# Maximum zone-centre phonon frequency without LO shift and volume per atom of crystals that contain palladium

The following values of maximum zone-centre phonon frequency without LO shift and volume per atom were obtained by calculation for 10 crystals that contain palladium. All calculations used PET-OMat-S as implemented in UPET.

| crystal | structure | max. phonon at Γ, no LO shift (cm⁻¹) | volume per atom (Å³) |
|---|---|---|---|
| Co3Pd | R-3m | 258.83 | 12.172 |
| Fe9NiPdPt | Pm | 280.32 | 12.505 |
| Fe2CoPd3 | Amm2 | 237.41 | 13.717 |
| ZnNiAuPd | F-43m | 186.54 | 14.360 |
| Pd2Si | P-62m | 341.22 | 14.408 |
| FePdPt | P3m1 | 259.14 | 14.486 |
| AlPd6BBi | P-6 | 388.63 | 15.354 |
| In2Ni3Pd | P-6m2 | 273.73 | 16.568 |
| ZrPdGe2 | Pmc2_1 | 228.75 | 18.084 |
| Ba2Pd4Bi3P | P4mm | 256.66 | 26.286 |

Within this set, the maximum zone-centre phonon frequency without LO shift gives no clear indication of the volume per atom. With a maximum zone-centre phonon frequency without LO shift of 258.83 cm⁻¹, Co3Pd is close to Ba2Pd4Bi3P (256.66 cm⁻¹). The volume per atom of the two is nonetheless quite different, 12.172 Å³ for Co3Pd and 26.286 Å³ for Ba2Pd4Bi3P. The maximum zone-centre phonon frequency without LO shift ranges from 186.54 cm⁻¹ for ZnNiAuPd to 388.63 cm⁻¹ for AlPd6BBi.